This entry gives volumes per atom for 13 crystals of the Cu3Au type that contain molybdenum. The values come from PBE calculations in VASP. The mean atomic mass is given for reference. It follows directly from the formula.

| crystal | volume per atom (Å³) | mean atomic mass (u) |
|---|---|---|
| ZrMo3 | 17.6 | 94.8 |
| HfMo3 | 17.4 | 116.6 |
| Mo3As | 15.5 | 90.7 |
| Pr3Mo | 28.9 | 129.7 |
| WMo3 | 16.3 | 117.9 |
| Ga3Mo | 15.6 | 76.3 |
| MoAs3 | 17.6 | 80.2 |
| Tl3Mo | 23.3 | 177.3 |
| Mo3H | 13.7 | 72.2 |
| Mo3S | 15.1 | 80.0 |
| Ba3Mo | 39.1 | 127.0 |
| Mo3Bi | 17.8 | 124.2 |
| MoC3 | 8.5 | 33.0 |

A higher mean atomic mass mostly goes with a larger volume per atom in this table. An example that breaks the trend is WMo3, whose mean atomic mass of 117.9 u is higher than the 80.2 u of MoAs3, but whose volume per atom of 16.3 Å³ is smaller than the 17.6 Å³ of MoAs3. For volume per atom, the top value is 39.1 Å³, for Ba3Mo. The bottom value is 8.5 Å³, for MoC3.

Densities from PBE are usually slightly low, because its volumes are slightly large.